# Crystals of four elements: bulk modulus, mean nearest-neighbour distance and shear modulus

We calculated the bulk modulus, mean nearest-neighbour distance and shear modulus of 7 crystals of four elements. The method was PET-MAD-S 1.6, and the program was UPET.

```
crystal      structure  bulk modulus (GPa)  mean nearest-neighbour distance (Å)  shear modulus (GPa)
Hf3TiAl2C2       P-3m1              132.64                               2.3948                  113
GaCo2CuO4         C2/m              178.45                               1.9074                   89
AlGaIn6N8           Pm              148.46                               2.0516                   66
Al2Ga4SbAs5         Pm               61.36                               2.4686                   37
Al4Sb2AsP           Pm               60.32                               2.4794                   35
Mg4Te2SeS           Pm               42.90                               2.5806                   15
Cs2Na2PBr         P4mm               14.99                               3.1612                    9
```

The mean nearest-neighbour distance is largest for Cs2Na2PBr (3.1612 Å) and smallest for GaCo2CuO4 (1.9074 Å). Rank the crystals by mean nearest-neighbour distance, then by bulk modulus. One ranking is the other turned around.